# Effective electron mass, density and minimum direct gap in a set of crystals that contain tellurium

For 12 crystals that contain tellurium, the effective electron mass, density and minimum direct gap were calculated with TPSS using VASP, and the results are given below.

| crystal | structure | electron mass (mₑ) | density (g/cm³) | minimum direct gap (eV) |
|---|---|---|---|---|
| Mg3Te2Se | Imm2 | 0.190 | 3.56 | 2.4 |
| MgSn2TeO6 | Fm-3m | 0.487 | 6.42 | 2.3 |
| MgCdTeS | R3m | 0.162 | 4.20 | 1.0 |
| Li2Te | antifluorite | 0.354 | 3.38 | 3.3 |
| Zn3Te2Se | Imm2 | 0.098 | 5.51 | 1.2 |
| Ag2GePbTe4 | Ama2 | 0.378 | 6.68 | 0.5 |
| Cd3Te2Se | Imm2 | 0.068 | 5.49 | 0.7 |
| Ga2TeS2 | I4_1md | 0.437 | 4.15 | 2.3 |
| MgHgTeSe | R3m | 0.054 | 5.65 | 0.4 |
| Al2TeS2 | I4_1md | 0.477 | 3.15 | 3.0 |
| CaPbTe2 | P4/mmm | 0.138 | 6.14 | 1.1 |
| In2TeS2 | I4_1md | 0.250 | 4.20 | 1.7 |

Among these crystals, the density is highest for Ag2GePbTe4 (6.68 g/cm³) and lowest for Al2TeS2 (3.15 g/cm³). Crystals with a higher density mostly have a smaller minimum direct gap. An exception is MgSn2TeO6, whose density of 6.42 g/cm³ is higher than that of MgCdTeS (4.20 g/cm³), while its minimum direct gap, 2.3 eV, is larger than that of MgCdTeS, 1.0 eV.